All values below come from rev-vdW-DF2 calculations in VASP 6.6.1 and give the minimum direct gap and volume per atom of 11 crystals that contain tin.

| crystal | structure | minimum direct gap (eV) | volume per atom (Å³) |
|---|---|---|---|
| MgSnO3 | R-3 | 2.847 | 11.48 |
| ZnSnO3 | R-3 | 1.446 | 11.67 |
| MgGe2SnO4 | Cm | 1.476 | 13.91 |
| Sn2O3 | Cmcm | 1.753 | 14.44 |
| ZnSnO2 | Aem2 | 2.072 | 14.65 |
| Mg2CdSn5O8 | Pm | 1.089 | 17.55 |
| SnPbO2 | Imma | 1.791 | 19.26 |
| SnPbO2 | Pmma | 0.572 | 19.37 |
| Sn6SeS5 | Amm2 | 0.187 | 24.61 |
| SiSnTe2F2 | Pmn2_1 | 0.626 | 26.76 |
| SnPbSe2 | Pmn2_1 | 0.676 | 28.30 |

The largest volume per atom belongs to SnPbSe2 (28.30 Å³), the smallest to MgSnO3 (11.48 Å³). As a rule, where the volume per atom is larger, the minimum direct gap is smaller. Not every pair follows the rule. The volume per atom of ZnSnO2 is larger than that of ZnSnO3, 14.65 Å³ against 11.67 Å³, yet its minimum direct gap, 2.072 eV, is larger than that of ZnSnO3, 1.446 eV. Of the crystals listed, 8 contain oxygen. Their mean volume per atom is 15.29 Å³, that of the others 26.56 Å³. The crystals MgSnO3 and ZnSnO3 have nearly the same volume per atom, 11.48 Å³ and 11.67 Å³, but clearly different minimum direct gaps, 2.847 eV and 1.446 eV.